## Density of states at the Fermi level and net spin moment per atom across crystals of four elements

For 7 crystals of four elements, density of states at the Fermi level and net spin moment per atom were calculated with LDA (VWN) in FLEUR and are tabulated below. The calculations use structures previously relaxed with PBEsol. Mean atomic masses are taken from the formulas rather than computed.

| crystal | structure | mean atomic mass (u) | DOS at the Fermi level (states/eV per atom) | net moment per atom (μB) |
|---|---|---|---|---|
| Gd2MnCoPb2 | P-4m2 | 140 | 1.023 | 3.0 |
| La2MnCoPb2 | P-4m2 | 134 | 1.143 | 0.7 |
| Y2MnCoPb2 | P-4m2 | 118 | 0.949 | 0.7 |
| HfVCoSi2 | I-4m2 | 69 | 0.680 | 0.3 |
| Mn2AlGaGe2 | P4mm | 59 | 0.803 | 0.6 |
| Lu2TiCoO6 | Fm-3m | 55 | 0.251 | 0.1 |
| La2TiCoO6 | Fm-3m | 48 | 0.217 | 0.1 |

Net spin moment per atom and mean atomic mass tend to increase together across the table. Mn2AlGaGe2 and HfVCoSi2 run against this trend. The net spin moment per atom of Mn2AlGaGe2 is larger (0.6 μB against 0.3 μB), but its mean atomic mass is lower (59 u against 69 u).